# Density and volume per atom for crystals that contain strontium

Calculations with rigid-ion Morse in LAMMPS 22 Jul 2025 supplied the density and volume per atom shown here for 14 crystals that contain strontium. Values of mean atomic mass follow from the formula alone.

| crystal | structure | mean atomic mass (u) | density (g/cm³) | volume per atom (Å³) |
|---|---|---|---|---|
| SrCaTi2O6 | I-42m | 31.9 | 4.5 | 11.70 |
| SrCaTi2O6 | P4/mmm | 31.9 | 4.5 | 11.73 |
| SrCa3O4 | C2/m | 34.0 | 3.9 | 14.39 |
| SrSc2ZrO6 | R32 | 36.5 | 4.7 | 12.76 |
| Sr2SiGeO6 | Pmma | 37.2 | 5.7 | 10.84 |
| SrZrFe2O6 | R32 | 38.7 | 5.6 | 11.37 |
| SrCaZr2O6 | P4/mmm | 40.6 | 4.7 | 14.20 |
| Ba2SrTi3O9 | P4/mmm | 43.3 | 5.7 | 12.58 |
| SrCaSn2O6 | P4/mmm | 46.1 | 5.8 | 13.20 |
| BaSr2Zr2SnO9 | Cmmm | 50.5 | 5.9 | 14.24 |
| SrSnO3 | R-3c | 50.9 | 6.3 | 13.39 |
| Sr2SnO4 | Cmce | 51.1 | 5.7 | 15.03 |
| Ba2SrZr2SnO9 | P3m1 | 53.8 | 6.2 | 14.37 |
| Ba3Sr2CaO6 | P-62m | 60.3 | 5.5 | 18.24 |

Sorting by mean atomic mass shows a tendency: the higher the mean atomic mass, the larger the volume per atom, with some departures. For Ba2SrTi3O9 (mean atomic mass 43.3 u, volume per atom 12.58 Å³) and SrCa3O4 (mean atomic mass 34.0 u, volume per atom 14.39 Å³), the tendency fails: the higher mean atomic mass belongs to Ba2SrTi3O9, yet its volume per atom is smaller. Values of volume per atom range from 10.84 Å³ for Sr2SiGeO6 up to 18.24 Å³ for Ba3Sr2CaO6. Mean volume per atom: 14.86 Å³ for the 4 crystals that contain barium, 12.86 Å³ for the others.